Volume per atom, band gap and density of crystals that contain cadmium

Listed here are 11 crystals that contain cadmium together with their volume per atom, band gap and density. The values were computed with PBE in VASP. The column for mean atomic mass is obtained from the formula of each crystal and not from the calculations.

\begin{tabular}{lrrrr}
\hline
crystal & volume per atom (Å³) & band gap (eV) & density (g/cm³) & mean atomic mass (u) \\
\hline
CdW2SnO8 (P2) & 13.88 & 1.498 & 7.2 & 61 \\
Mg2CdAg3 (P-3m1) & 18.75 & 0.000 & 7.2 & 81 \\
Cd5Te4S (I4/mmm) & 27.54 & 0.000 & 6.7 & 110 \\
MgCd3 (R-3m) & 22.57 & 0.000 & 6.6 & 90 \\
MnCdO2 (Pmmm) & 12.48 & 0.000 & 6.6 & 50 \\
Mg2ZnCd3O6 (C2/m) & 11.71 & 0.584 & 6.5 & 46 \\
In2CdSe4 (Aem2) & 30.43 & 0.742 & 5.1 & 94 \\
In2CdSe4 (Ama2) & 30.53 & 0.529 & 5.1 & 94 \\
Mg3Zn2CdTe6 (Pm) & 33.10 & 1.182 & 4.5 & 90 \\
Mg3Zn2CdO6 (Pm) & 12.98 & 1.208 & 4.4 & 34 \\
MgAl4CdS8 (F-43m) & 19.53 & 2.546 & 3.0 & 36 \\
\hline
\end{tabular}

A higher mean atomic mass mostly goes together with a larger volume per atom in this table. An exception is found in Cd5Te4S and Mg3Zn2CdTe6: the mean atomic mass of Cd5Te4S is higher (110 u against 90 u), but its volume per atom of 27.54 Å³ is smaller than the 33.10 Å³ of Mg3Zn2CdTe6. CdW2SnO8 and MgAl4CdS8 form a further pair that does not follow the tendency. For CdW2SnO8 the mean atomic mass is 61 u and for MgAl4CdS8 it is 36 u, so the mean atomic mass of CdW2SnO8 is higher. The volume per atom of CdW2SnO8, 13.88 Å³, is still smaller than that of MgAl4CdS8, 19.53 Å³. Averaged over the 4 crystals that contain oxygen, the volume per atom is 12.76 Å³, against 26.06 Å³ for the remaining crystals. It is known that PBE usually underestimates band gaps relative to measurement.